The table below lists the calculated mean nearest-neighbour distance and density of states near the Fermi level of 10 crystals that contain silicon, obtained with optB86b-vdW in VASP.

| crystal | structure | mean nearest-neighbour distance (Å) | DOS within 0.2 eV of the Fermi level (states/eV per atom) |
|---|---|---|---|
| NiSi2 | fluorite | 2.351 | 0.300 |
| NiRuSi4 | R-3m | 2.368 | 0.349 |
| Mn3GaCo3Si | P4mm | 2.409 | 0.853 |
| Ti3Co3Si2Pb | P-62m | 2.387 | 0.773 |
| AgSiB | P6_3/mmc | 2.280 | 0.155 |
| CoIr2Si6 | P-3m1 | 2.378 | 0.326 |
| VW2Si6 | Fmmm | 2.586 | 0.320 |
| NiPtSiGe | Pmn2_1 | 2.385 | 0.301 |
| ZnSiN2 | P-6m2 | 1.818 | 0.278 |
| LaZnSi | P6_3/mmc | 2.704 | 0.750 |

Of all entries, Mn3GaCo3Si shows the highest density of states near the Fermi level, 0.853 states/eV per atom, and AgSiB the lowest, 0.155 states/eV per atom. Looking down the table, the crystals with a larger mean nearest-neighbour distance mostly show a higher density of states near the Fermi level as well. VW2Si6 does not fit this tendency: its mean nearest-neighbour distance is larger than that of NiRuSi4 (2.586 Å against 2.368 Å), yet its density of states near the Fermi level is lower (0.320 states/eV per atom against 0.349 states/eV per atom). The mean nearest-neighbour distance of Mn3GaCo3Si, 2.409 Å, is close to that of CoIr2Si6, 2.378 Å. Their density of states near the Fermi level values, however, are clearly apart (0.853 states/eV per atom for Mn3GaCo3Si and 0.326 states/eV per atom for CoIr2Si6).